Using LDA in FLEUR, we calculated the densities of states near the Fermi level of 12 crystals of space group P4/mmm, and the results are listed below. Structure relaxation was done separately, with r2SCAN, ahead of the calculations reported here. For mean atomic mass, the formula is all that is needed, so this column is not a calculated property.

| crystal | DOS within 0.2 eV of the Fermi level (states/eV per atom) | mean atomic mass (u) |
|---|---|---|
| ZrHfC2 | 0.144 | 73 |
| AlNi5As | 0.203 | 56 |
| TiTaC2 | 0.306 | 63 |
| Al3Ni2Ru | 0.371 | 50 |
| CaSnPb2 | 0.376 | 143 |
| In6Rh | 0.488 | 113 |
| Al2CoRu | 0.594 | 53 |
| Ni5GeAs | 0.608 | 63 |
| TiTaSi2 | 0.647 | 71 |
| TiNbRu2 | 0.786 | 86 |
| TiTaGe2 | 0.794 | 94 |
| Ti2AlCu | 1.006 | 47 |

Of all entries, Ti2AlCu has the highest density of states near the Fermi level at 1.006 states/eV per atom, and ZrHfC2 has the lowest density of states near the Fermi level at 0.144 states/eV per atom. No clear pattern connects mean atomic mass with density of states near the Fermi level across the table.